**Table: density of states near the Fermi level and net spin moment per atom of crystals of space group P2/m**

Here we look at 9 crystals of space group P2/m. For each one the table gives density of states near the Fermi level and net spin moment per atom, calculated with r2SCAN using VASP 6.6.1. The crystal structures were relaxed beforehand with PBEsol, a different method from the one used for these values.

```
crystal     DOS within 0.2 eV of the Fermi level (states/eV per atom)  net moment per atom (μB)
FeCoPd2                                                         0.653                       1.4
Co2RhIr                                                         0.959                       1.4
CoCuAg2                                                         0.405                       0.5
Al2CoNi                                                         0.487                       0.3
Co4PdPt2Rh                                                      0.849                       1.2
FeNi3                                                           0.839                       1.2
MnFeCoNi                                                        0.848                       2.1
FeNiPd2                                                         0.724                       1.1
Co4PdPt2Ir                                                      0.813                       1.2
```

Sorting the rows by net spin moment per atom reveals a pattern. Crystals whose net spin moment per atom is larger tend to have a density of states near the Fermi level that is higher, though not in every case. The tendency does not hold everywhere. Take FeCoPd2 and Co4PdPt2Rh. The net spin moment per atom of FeCoPd2 is 1.4 μB and that of Co4PdPt2Rh is 1.2 μB, so FeCoPd2 has the larger net spin moment per atom. Even so, the density of states near the Fermi level of FeCoPd2 is lower than that of Co4PdPt2Rh, 0.653 states/eV per atom compared with 0.849 states/eV per atom. For the density of states near the Fermi level, the two ends of the range are Co2RhIr and CoCuAg2. Co2RhIr sits at the top with 0.959 states/eV per atom, and CoCuAg2 sits at the bottom with 0.405 states/eV per atom.